On the entropy at 298 K, elastic constant C11 and elastic constant C44 of crystals of space group Pm-3m

Set out below are the entropy at 298 K, elastic constant C11 and elastic constant C44 of 15 crystals of space group Pm-3m. Every value was calculated with UPET, using PET-OMAD-S.

```
crystal  entropy at 298 K (J/(K·mol of atoms))  C11 (GPa)  C44 (GPa)
CaB6                                     13.01        404         33
MgNi3B                                   26.52        332         35
Sc3InB                                   31.52        157         39
Ca3BiN                                   32.20        124         53
Ti3PbB                                   27.06        257         54
LuRh3B                                   32.74        329         57
Lu3TlC                                   39.82        190         59
Sc3GaO                                   26.30        202         59
Sc3SnB                                   27.90        198         59
Y3AlC                                    31.90        181         62
YRh3B                                    29.01        338         70
Sc3SnC                                   25.13        232         75
NbO                                      21.49        475         88
HfTi3N4                                  17.47        561        116
Sc3InN4                                  18.09        366        144
```

The entropy at 298 K is highest for Lu3TlC, with 39.82 J/(K·mol of atoms), and lowest for CaB6, with 13.01 J/(K·mol of atoms). In most cases, the crystal with the higher elastic constant C11 of a given pair is the one with the lower entropy at 298 K.

Compare LuRh3B with Sc3SnB. With 329 GPa against 198 GPa, LuRh3B has a higher elastic constant C11, yet its entropy at 298 K of 32.74 J/(K·mol of atoms) is higher than the 27.90 J/(K·mol of atoms) of Sc3SnB. For the other crystals the mean entropy at 298 K is 25.28 J/(K·mol of atoms), while for the 3 that contain carbon it is 32.28 J/(K·mol of atoms).